Calculated density, Fermi velocity, density of states near the Fermi level and volume per atom for a set of elemental crystals

Gathered in the table are 8 elemental crystals, together with their density, Fermi velocity, density of states near the Fermi level and volume per atom as calculated with SIESTA using vdW-DF2.

| crystal | density (g/cm³) | mean Fermi velocity (×10⁵ m/s) | DOS within 0.2 eV of the Fermi level (states/eV per atom) | volume per atom (Å³) |
|---|---|---|---|---|
| W (bcc) | 17.980 | 7.677 | 0.487 | 16.978 |
| Sc (hcp) | 2.977 | 2.211 | 2.087 | 25.073 |
| Sr (bcc) | 2.851 | 3.639 | 0.813 | 51.026 |
| Mg (bcc) | 1.782 | 11.749 | 0.417 | 22.646 |
| Mg (hcp) | 1.766 | 10.351 | 0.389 | 22.858 |
| Na (bcc) | 1.076 | 11.516 | 0.423 | 35.466 |
| Li (fcc) | 0.602 | 7.866 | 0.492 | 19.155 |
| Li (hcp) | 0.589 | 7.585 | 0.487 | 19.573 |

- At one end of the range of Fermi velocities stands Mg (bcc) with 11.749 ×10⁵ m/s, at the other Sc with 2.211 ×10⁵ m/s.
- Taken together, the entries show the density of states near the Fermi level falling as the Fermi velocity grows in most cases, so that a higher Fermi velocity mostly goes with a lower density of states near the Fermi level.
- A counterexample is provided by Li (fcc), whose Fermi velocity is higher than that of Li (hcp) (7.866 ×10⁵ m/s against 7.585 ×10⁵ m/s) while its density of states near the Fermi level is higher (0.492 states/eV per atom against 0.487 states/eV per atom).